This table lists the minimum direct gaps of 19 crystals of three elements, as calculated with HSEsol in VASP 6.6.1. Before these calculations, all structures were relaxed with PBEsol. Mean atomic masses in the table follow from the formulas and are not results of the calculations.

```
crystal    structure  mean atomic mass (u)  minimum direct gap (eV)
MgZn3S4         P3m1                 43.59                    3.479
Ca2ZnN2       I4/mmm                 34.71                    1.966
CaSb2O6        P-31m                 42.18                    4.738
Ca3In2As4       Pnnm                 72.17                    0.798
MgZn3S4           Cm                 43.59                    3.509
Ta3AgO8         Pmmn                 64.89                    2.850
BaSeO3        P2_1/m                 52.86                    5.119
Mg3TeSe2       P-3m1                 59.74                    2.073
Na2Si2O5      I4_1/a                 20.24                    5.788
Ga3Sb2As        Imm2                 87.94                    0.749
Sc2SO2      P6_3/mmc                 30.79                    3.721
NaBeAs      P6_3/mmc                 35.64                    2.172
Na2CrO4         Cmcm                 23.14                    4.109
Hf2TiO6         C222                 55.65                    6.122
LaAlO3         P-6m2                 42.78                    3.551
Zn2TeS         P-4m2                 72.60                    1.802
RbGeI3           R3m                107.76                    0.533
NaHO             R3m                 13.33                    5.174
Ag5BiS4       Cmc2_1                 87.66                    1.069
```

In most cases, the crystals whose mean atomic mass is higher have a smaller minimum direct gap. Compared with Ca2ZnN2, Hf2TiO6 has the higher mean atomic mass (55.65 u against 34.71 u), yet its minimum direct gap, at 6.122 eV against 1.966 eV, is larger. Minimum direct gap ranges from 0.533 eV for RbGeI3 to 6.122 eV for Hf2TiO6. Minimum direct gap averages 4.575 eV among the 9 crystals that contain oxygen and 1.815 eV among the others.